We computed maximum atomic spin moment and density of states near the Fermi level with WC in SIESTA 5.4.2 for 13 crystals that contain iron, and the table gives the results. The geometries come from an earlier relaxation with PBE.

| crystal | max. spin moment of an atom (μB) | DOS within 0.2 eV of the Fermi level (states/eV per atom) |
|---|---|---|
| Fe2TeSe (P-6m2) | 2.48 | 1.00 |
| Fe3Co2Ni (Cmmm) | 2.82 | 0.96 |
| MnFe3 (P2/m) | 2.26 | 1.01 |
| FeCo2Pt3 (C2/m) | 3.12 | 1.11 |
| MnFe3B4 (Pm) | 1.63 | 0.61 |
| FeCo (CsCl type) | 2.80 | 0.66 |
| FeCoB2 (Pmn2_1) | 1.33 | 0.58 |
| HfFe2PbO6 (R32) | 3.23 | 0.56 |
| Fe3CoB4 (Pm) | 1.29 | 0.68 |
| Fe5Pt2Ru (Cmmm) | 2.75 | 1.35 |
| Fe3Ni2 (C2/m) | 2.65 | 0.83 |
| Fe3Ni4 (C2/m) | 2.73 | 0.95 |
| Fe5NiPt2 (Cmmm) | 2.80 | 0.85 |

There is no obvious pattern linking the maximum atomic spin moment to the density of states near the Fermi level in these results. The 3 crystals that contain platinum have a mean density of states near the Fermi level of 1.10 states/eV per atom, and the others one of 0.78 states/eV per atom. Fe5Pt2Ru and Fe3Ni4 have nearly the same maximum atomic spin moment (2.75 μB and 2.73 μB), but clearly different densities of states near the Fermi level: 1.35 states/eV per atom against 0.95 states/eV per atom. At one end of the density of states near the Fermi level range we find Fe5Pt2Ru with 1.35 states/eV per atom, and at the other end HfFe2PbO6 with 0.56 states/eV per atom.